The distance to the site's neighbours and change in volume per atom of 9 point defects in crystals that contain germanium fill the table below. None of these numbers is measured. GPAW 26.7.0 computes them all with PBEsol.

| crystal | crystal structure | defect | mean distance to neighbours (Å) | change in volume (%) |
|---|---|---|---|---|
| TiGe3O8 | C2/m | 6.25% N | 1.94 | 0.8 |
| SiGe5Sn2 | I-4 | B-doped, cell of 32 atoms | 2.13 | −2.9 |
| Si3Ge | Cmcm | 4.17% P | 2.37 | −0.6 |
| Ge3C | P-4m2 | P-doped, cell of 32 atoms | 2.38 | 3.6 |
| Si4Ge3Sn | P3m1 | 6.25% Al | 2.44 | 0.7 |
| SiGe2 | P3m1 | 6.25% As, +4.5% biaxial strain in the (0001) plane | 2.53 | −0.5 |
| SiGe5 | Imm2 | Sb-doped, +1% biaxial strain in the (001) plane, cell of 30 atoms | 2.63 | 1.2 |
| MnAlGe | P4/nmm | 25% Mg | 2.69 | 5.3 |
| Ti2Ga2GeSn | P4mm | Cd-doped, cell of 24 atoms | 2.81 | −0.8 |

- Between B-doped SiGe5Sn2, at −2.9 %, and MnAlGe with 25% Mg, at 5.3 %, lie the changes in volume per atom of all the other crystals.
- Knowing the distance to the site's neighbours of a crystal here tells us little about its change in volume per atom.
- Similar distances to the site's neighbours do not guarantee similar changes in volume per atom. Si3Ge with 4.17% P has 2.37 Å and −0.6 %, while P-doped Ge3C has 2.38 Å and 3.6 %.